Calculated values: lattice parameter a, band gap and density of crystals of space group P4mm that contain arsenic

For 9 crystals of space group P4mm that contain arsenic I calculated lattice parameter a, band gap and density with PBEsol. The runs were done in SIESTA 5.4.2, and the results are in the table. Mean atomic mass comes from the formula alone, not from the calculations.

```
crystal     mean atomic mass (u)  a (Å)  band gap (eV)  density (g/cm³)
Ca2Li2SbAs                    48   5.76            0.9              2.8
K2Ca2SbAs                     59   5.15            1.5              2.8
NaAsPI                        64   4.33            0.7              3.6
Zn2PbAsP                      89   4.09            0.0              6.4
Mn2Pb2AsP                    105   4.05            0.0              8.7
AlAg2Pt2As                   118   3.99            0.0             11.6
Na2Mn2AsP                     44   3.99            0.2              4.0
Li2Mn2AsP                     38   3.79            0.0              4.2
Li2Fe2AsP                     39   3.69            0.0              4.7
```

Sorting by band gap roughly sorts by lattice parameter a as well, with a larger band gap usually meaning a larger lattice parameter a. Na2Mn2AsP and Zn2PbAsP do not fit the tendency. The band gap of Na2Mn2AsP is larger (0.2 eV against 0.0 eV), while its lattice parameter a is smaller (3.99 Å against 4.09 Å). Of all entries, Ca2Li2SbAs has the largest lattice parameter a, at 5.76 Å. Li2Fe2AsP has the smallest, at 3.69 Å. The 6 crystals that contain phosphorus have a mean lattice parameter a of 3.99 Å, the rest a mean of 4.97 Å.